Take 6 crystals of space group P6/mmm. Their densities of states near the Fermi level, as listed below, were obtained from r2SCAN+rVV10 calculations in VASP. Before these calculations, the crystal structures had been relaxed. The method for that was PBE. Keep in mind that the mean atomic mass is not computed. It is fixed by the formula.

| crystal | mean atomic mass (u) | DOS within 0.2 eV of the Fermi level (states/eV per atom) |
|---|---|---|
| SrAu2 | 160.52 | 0.30 |
| CrMoB4 | 31.86 | 0.31 |
| YZn4Au | 91.23 | 0.36 |
| LaRu3Sn2 | 113.26 | 0.87 |
| LaOs3Sn2 | 157.84 | 1.01 |
| LaCo5 | 72.26 | 1.33 |

Does the density of states near the Fermi level follow the mean atomic mass? In this table, not in any clear way. LaCo5 has the highest density of states near the Fermi level here, 1.33 states/eV per atom. SrAu2 has the lowest, 0.30 states/eV per atom.